Calculated mean nearest-neighbour distance and surface energy of films with (001) faces that contain boron

The table lists the mean nearest-neighbour distance and surface energy of 11 films with (001) faces that contain boron, calculated with SevenNet-0 in SevenNet.

<table>
<tr><th>crystal</th><th>crystal structure</th><th>film</th><th>mean nearest-neighbour distance (Å)</th><th>surface energy (J/m²)</th></tr>
<tr><td>CoWB(001)</td><td>Pnma</td><td>6.6 Å</td><td>2.151</td><td>3.87</td></tr>
<tr><td>VB(001)</td><td>Cmcm</td><td>8.9 Å</td><td>2.003</td><td>3.29</td></tr>
<tr><td>MnB(001)</td><td>Pnma</td><td>6.2 Å</td><td>1.952</td><td>2.70</td></tr>
<tr><td>Fe2MoB4(001)</td><td>Immm</td><td>12.5 Å</td><td>1.946</td><td>2.29</td></tr>
<tr><td>CoB(001)</td><td>Pnma</td><td>5.8 Å</td><td>1.926</td><td>2.69</td></tr>
<tr><td>FeB(001)</td><td>Pnma</td><td>7.9 Å</td><td>1.920</td><td>2.39</td></tr>
<tr><td>NiB(001)</td><td>Cmcm</td><td>5.9 Å</td><td>1.881</td><td>1.91</td></tr>
<tr><td>Mg2MnB6(001)</td><td>C2/m</td><td>6.1 Å</td><td>1.876</td><td>1.56</td></tr>
<tr><td>ThB12(001)</td><td>Fm-3m</td><td>3.8 Å</td><td>1.740</td><td>2.60</td></tr>
<tr><td>GdB12(001)</td><td>Fm-3m</td><td>7.5 Å</td><td>1.714</td><td>2.40</td></tr>
<tr><td>ScBN2(001)</td><td>C2/m</td><td>14.6 Å</td><td>1.634</td><td>0.75</td></tr>
</table>

The surface energy is highest for CoWB(001) (3.87 J/m²) and lowest for ScBN2(001) (0.75 J/m²). Mean nearest-neighbour distance and surface energy mostly rise together: a larger mean nearest-neighbour distance usually means a higher surface energy.

Counterexample: Fe2MoB4(001) and ThB12(001). Mean nearest-neighbour distance: 1.946 Å and 1.740 Å. Surface energy: 2.29 J/m² and 2.60 J/m². So Fe2MoB4(001) has the larger mean nearest-neighbour distance and yet the lower surface energy. A further counterexample is NiB(001) compared with GdB12(001). Its mean nearest-neighbour distance is larger (1.881 Å against 1.714 Å), and its surface energy is nevertheless lower (1.91 J/m² against 2.40 J/m²).